### Point defects in crystals that contain lead: change in volume per atom and density of states near the Fermi level

The table below lists the calculated change in volume per atom and density of states near the Fermi level of 10 point defects in crystals that contain lead, obtained with r2SCAN in the unnamed code.

\begin{tabular}{lrrrr}
\hline
crystal & crystal structure & defect & change in volume (\%) & DOS within 0.4 eV of the Fermi level (states/eV per atom) \\
\hline
TaPbS2 & P6\_3/mmc & 25\% Ga & -2.3 & 0.319 \\
Si5Ge5Pb2 & P3m1 & Ga-doped, cell of 36 atoms & -2.2 & 0.078 \\
Ge2SnPb & Pmm2 & 25\% In & -0.7 & 0.201 \\
La5Pb3 & P6\_3/mcm & 8.33\% Cd & -0.2 & 0.948 \\
Pt2PbO4 & P-1 & 6.25\% N & 0.0 & 0.308 \\
GePb3C2 & P3m1 & 25\% B & 0.4 & 0.224 \\
GePb2C & R3m & 25\% N & 0.6 & 0.290 \\
NbPbS2 & P6\_3/mmc & Te-doped, cell of 32 atoms & 2.0 & 0.324 \\
Si4Ge4PbC & Imm2 & 5\% Sb & 2.0 & 0.158 \\
Ge7Pb & Pmm2 & Sb-doped, cell of 32 atoms & 2.3 & 0.132 \\
\hline
\end{tabular}

Of all entries, Sb-doped Ge7Pb shows the largest change in volume per atom (2.3 %), while TaPbS2 with 25% Ga shows the smallest (-2.3 %). Comparing change in volume per atom with density of states near the Fermi level row by row, no consistent pattern appears.